Table of minimum direct gaps for crystals that contain oxygen

In this round I calculated minimum direct gaps for 11 crystals that contain oxygen using the unnamed plane-wave code with HSEsol, and I list the values here. I did not relax the structures in this step. They come from an earlier relaxation with PBEsol. The mean atomic mass in the table is not a calculated result. It follows directly from the formula of each crystal.

| crystal | structure | minimum direct gap (eV) | mean atomic mass (u) |
|---|---|---|---|
| SiO2 | rutile | 7.5 | 20.0 |
| Mg3ZnO4 | Pm-3m | 5.2 | 25.3 |
| TiO2 | Pbca | 3.8 | 26.6 |
| K2BrClO6 | R3m | 5.8 | 29.0 |
| Sr2MgMoO6 | I4/m | 3.6 | 39.1 |
| BaSrTi2O6 | P4/mmm | 3.4 | 41.7 |
| Sr2TiSnO6 | I4/m | 4.7 | 43.8 |
| Li2LuInO4 | I-4m2 | 4.4 | 46.0 |
| BaTiO3 | Amm2 | 3.9 | 46.6 |
| CdSnO3 | R32 | 2.1 | 55.8 |
| HfPbO3 | cubic perovskite | 3.4 | 86.7 |

Among these results, CdSnO3 has the smallest minimum direct gap (2.1 eV) and SiO2 the largest minimum direct gap (7.5 eV). I see a general tendency for a larger minimum direct gap to go with a lower mean atomic mass. The trend fails for Sr2TiSnO6 and TiO2. Sr2TiSnO6 leads in minimum direct gap, 4.7 eV to 3.8 eV, and yet its mean atomic mass of 43.8 u is higher than the 26.6 u of TiO2.